# Computed effective hole mass and density of crystals of space group R3m that contain nitrogen

The effective hole mass and density shown in the table for 6 crystals of space group R3m that contain nitrogen are not measured but computed, using r2SCAN+rVV10 as implemented in VASP.

| crystal | hole mass (mₑ) | density (g/cm³) |
|---|---|---|
| NaCNO | 2.204 | 2.0 |
| BN | 0.940 | 2.4 |
| BAsN2 | 1.394 | 3.9 |
| ZnSiN2 | 0.677 | 4.8 |
| ScInN2 | 0.920 | 5.2 |
| HfSi4GeN8 | 0.643 | 6.0 |

The density ranges from 2.0 g/cm³ for NaCNO up to 6.0 g/cm³ for HfSi4GeN8, so these two crystals mark the lowest and the highest density in the table. As a tendency, the crystals whose density is higher show a smaller effective hole mass, even if a few do not fit. Compare BAsN2 with BN: BAsN2 has the higher density, 3.9 g/cm³ against 2.4 g/cm³, while its effective hole mass of 1.394 mₑ is larger than the 0.940 mₑ of BN.